# Crystals of space group Pnma that contain arsenic and their calculated maximum atomic spin moment, formation energy and volume per atom

For 6 crystals of space group Pnma that contain arsenic, the maximum atomic spin moment, formation energy and volume per atom given below were obtained from PBE calculations performed with VASP. Only the mean atomic mass is taken directly from the formula rather than from the calculations.

```
crystal   mean atomic mass (u)  max. spin moment of an atom (μB)  formation energy (eV/atom)  volume per atom (Å³)
TaNiAs                   104.9                              0.00                       -0.40                  14.3
FeAs                      65.4                              1.15                       -0.23                  13.5
Mn3CuAs2                  63.0                              3.01                       -0.06                  13.7
MnNiAs                    62.9                              3.30                       -0.24                  13.4
VNiAs                     61.5                              0.00                       -0.40                  13.1
VAsP                      52.3                              0.00                       -0.38                  14.4
```

For most of the crystals, a larger maximum atomic spin moment goes together with a higher formation energy. An exception is MnNiAs: its maximum atomic spin moment (3.30 μB) is larger than that of FeAs (1.15 μB), yet its formation energy (-0.24 eV/atom) is lower than that of FeAs (-0.23 eV/atom).